For 10 point defects in crystals that contain copper, the table gives change in volume per atom and distance to the site's neighbours as calculated with r2SCAN in VASP 6.6.1.

```
crystal	crystal structure	defect	change in volume (%)	mean distance to neighbours (Å)
Ba2CuO3	Immm	16.7% N	0.225	1.9770
GaCuSe2	I-42d	B-doped, cell of 32 atoms	-0.479	2.1027
CaCuP	P6_3/mmc	12.5% Cd	3.102	2.4731
InCuSe2	I-42d	Mn-doped, cell of 32 atoms	2.067	2.5380
GaCuS2	I-42d	Sn-doped, cell of 32 atoms	2.604	2.5667
SrCuSb	P6_3/mmc	Se-doped, cell of 24 atoms	-1.336	2.5885
LaCu2Sn2	P4/nmm	12.5% Sb	-0.077	2.6071
Cu2Ag	P-3m1	Li-doped, cell of 27 atoms	-1.615	2.6786
CuAuSn2	P3m1	16.7% In	-0.716	2.7361
Cu2ZnSnSe4	I-42m	Bi-doped, cell of 40 atoms	4.366	2.8243
```

Sorting by distance to the site's neighbours leaves the change in volume per atom without any clear pattern. The change in volume per atom is largest for Bi-doped Cu2ZnSnSe4 and smallest for Li-doped Cu2Ag, at 4.366 % and -1.615 %.